### Crystals that contain gallium: density of states near the Fermi level and Fermi velocity

Below you will find 6 crystals that contain gallium. Their density of states near the Fermi level and Fermi velocity were computed with HISS in the unnamed plane-wave code. The crystal structures had been relaxed with r2SCAN before these calculations. The mean atomic mass does not come out of the calculations but follows from the chemical formula.

```
crystal            mean atomic mass (u)  DOS within 0.2 eV of the Fermi level (states/eV per atom)  mean Fermi velocity (×10⁵ m/s)
GaSb (rock salt)                  95.74                                                        0.5                          12.758
AlGaRu2 (Heusler)                 74.71                                                        0.6                           6.879
GaCo (CsCl type)                  64.33                                                        0.2                           3.617
AlGaCo2 (Heusler)                 53.64                                                        0.2                           3.982
AlGaNi2 (Heusler)                 53.52                                                        0.3                          11.032
Ti2GaN (R3m)                      44.87                                                        0.3                           4.905
```

On the whole, a higher density of states near the Fermi level goes with a higher Fermi velocity in this table. Expect some exceptions. Compare AlGaRu2 with GaSb: AlGaRu2 has a higher density of states near the Fermi level (0.6 states/eV per atom versus 0.5 states/eV per atom), and still its Fermi velocity of 6.879 ×10⁵ m/s is lower than the 12.758 ×10⁵ m/s of GaSb.